Calculations with PBEsol in the unnamed plane-wave code gave the mean nearest-neighbour distance and c-axis product of resistivity and mean free path for 8 crystals that contain silver, which are tabulated below.

```
crystal           mean nearest-neighbour distance (Å)  c-axis product of resistivity and mean free path (×10⁻¹⁶ Ω m²)
TiAg (I4_1/amd)                                 2.847                                                            9.26
AgIr (WC type)                                  2.718                                                           13.31
AgO (P4_2/mmc)                                  2.117                                                           12.14
LiAg (WC type)                                  2.760                                                           10.82
Ag2F (CdI2 type)                                2.454                                                           70.19
AlAg (P4/nmm)                                   2.784                                                           11.63
Ag2AuSb (P3m1)                                  2.882                                                           11.99
AgAuPdSn2 (P3m1)                                2.732                                                           20.48
```

The calculations placed Ag2F at the top of the range in c-axis product of resistivity and mean free path, with 70.19 ×10⁻¹⁶ Ω m², and TiAg at the bottom, with 9.26 ×10⁻¹⁶ Ω m². Across the table, the mean nearest-neighbour distance mostly decreased where the c-axis product of resistivity and mean free path increased.

The comparison of Ag2AuSb with LiAg ran counter to this: a c-axis product of resistivity and mean free path of 11.99 ×10⁻¹⁶ Ω m² against 10.82 ×10⁻¹⁶ Ω m² came with a mean nearest-neighbour distance of 2.882 Å against 2.760 Å, so the mean nearest-neighbour distance of Ag2AuSb was larger. The mean nearest-neighbour distance of AgO (2.117 Å) and that of Ag2AuSb (2.882 Å) differed clearly, although their c-axis product of resistivity and mean free path was nearly the same, at 12.14 ×10⁻¹⁶ Ω m² and 11.99 ×10⁻¹⁶ Ω m².